Each row below is one of 9 crystals that contain oxygen, with its formation energy and volume per atom as calculated by MACE 0.3.16 using MACE-MPA-0.

```
crystal	structure	formation energy (eV/atom)	volume per atom (Å³)
SrHfTiPbO6	F-43m	-3.00	13.3
HfSi2GeO8	Cmm2	-2.66	9.5
Ba4S3O	Pm-3m	-2.09	31.1
TiSiN2O	P2_1	-1.73	14.4
Zn2GePbO6	R3	-1.41	11.4
ScAlCu2O4	P-6m2	-2.29	11.7
NaSn2BiO6	R3	-1.69	13.4
Sn2Pb4P2O13	Imm2	-1.62	12.9
Ba3Ti2SnO9	Cmmm	-2.92	13.6
```

The largest volume per atom in this set belongs to Ba4S3O (31.1 Å³). The smallest belongs to HfSi2GeO8 (9.5 Å³). If you compare volume per atom with formation energy row by row, no consistent trend shows up. SrHfTiPbO6 and NaSn2BiO6 have nearly the same volume per atom (13.3 Å³ and 13.4 Å³), but their formation energies clearly differ: -3.00 eV/atom against -1.69 eV/atom.